# Fermi velocity, minimum optical phonon frequency, density of states at the Fermi level and formation energy of crystals of space group Cmmm

In this section we compare 6 crystals of space group Cmmm. With PBE in VASP 6.6.1, we calculate their Fermi velocity, minimum optical phonon frequency, density of states at the Fermi level and formation energy, which the table lists.

| crystal | mean Fermi velocity (×10⁵ m/s) | min. optical phonon at Γ (cm⁻¹) | DOS at the Fermi level (states/eV per atom) | formation energy (eV/atom) |
|---|---|---|---|---|
| ZrTa | 4.2 | 13 | 1.68 | 0.15 |
| TaMo | 6.5 | 167 | 0.71 | −0.10 |
| ZrVSi2 | 3.9 | 53 | 0.53 | −0.36 |
| TaW | 6.3 | 136 | 0.77 | −0.06 |
| HfVSi2 | 3.9 | 50 | 0.53 | −0.31 |
| TiMo | 4.4 | 166 | 1.21 | −0.08 |

As a rule, the table shows a higher Fermi velocity for crystals whose minimum optical phonon frequency is higher. The trend breaks for ZrVSi2 and ZrTa. Although the minimum optical phonon frequency of ZrVSi2 is higher (53 cm⁻¹, compared with 13 cm⁻¹ for ZrTa), the Fermi velocity of ZrVSi2 is lower (3.9 ×10⁵ m/s, compared with 4.2 ×10⁵ m/s). The highest minimum optical phonon frequency we find is that of TaMo, 167 cm⁻¹, and the lowest minimum optical phonon frequency is that of ZrTa, 13 cm⁻¹.